# Minimum direct gap and effective electron mass of crystals that contain barium

Calculated values of the minimum direct gap and effective electron mass for 10 crystals that contain barium are summarized below. The calculations used PBEsol as implemented in VASP 6.6.1. Prior to these calculations, the structures were relaxed with r2SCAN. Only the mean atomic mass is not a computed quantity here, as it is determined by the formula.

```
crystal      structure  minimum direct gap (eV)  electron mass (mₑ)  mean atomic mass (u)
Ba4CaSn5O15     P4/mmm                     1.48                0.17                 56.92
Ba2TiSnO6         Pmm2                     2.45                0.35                 53.72
Ba2HfPbO6       P4/mmm                     0.79                0.19                 75.63
Ba3GaPO7        P6_3mc                     3.29                0.49                 52.06
BaSrZr2O6         Pmm2                     3.45                0.50                 50.34
Ba4Sn5PbO15     P4/mmm                     1.40                0.19                 63.60
Ba2TiPbO6         Amm2                     1.24                0.54                 62.57
Ba3AlPO7        P6_3mc                     3.37                0.51                 48.49
Ba3BPO7         P6_3mc                     3.48                0.59                 47.15
BaSrHfSnO6        Pmmm                     3.53                0.34                 61.81
```

In general, the minimum direct gap is smaller where the mean atomic mass is higher, with some exceptions. BaSrHfSnO6 runs against this trend. Its mean atomic mass is higher than that of Ba3GaPO7 (61.81 u against 52.06 u), yet its minimum direct gap is larger (3.53 eV against 3.29 eV).

The 3 crystals that contain lead have a mean minimum direct gap of 1.14 eV, the others one of 3.01 eV. In the series Ba3BPO7 3.48 eV, Ba3AlPO7 3.37 eV, Ba3GaPO7 3.29 eV, only one element changes, moving down a group of the periodic table, and the minimum direct gap falls at each step. For Ba2TiPbO6 and BaSrHfSnO6, the mean atomic mass is nearly the same, 62.57 u and 61.81 u, whereas the minimum direct gap differs clearly, 1.24 eV compared with 3.53 eV.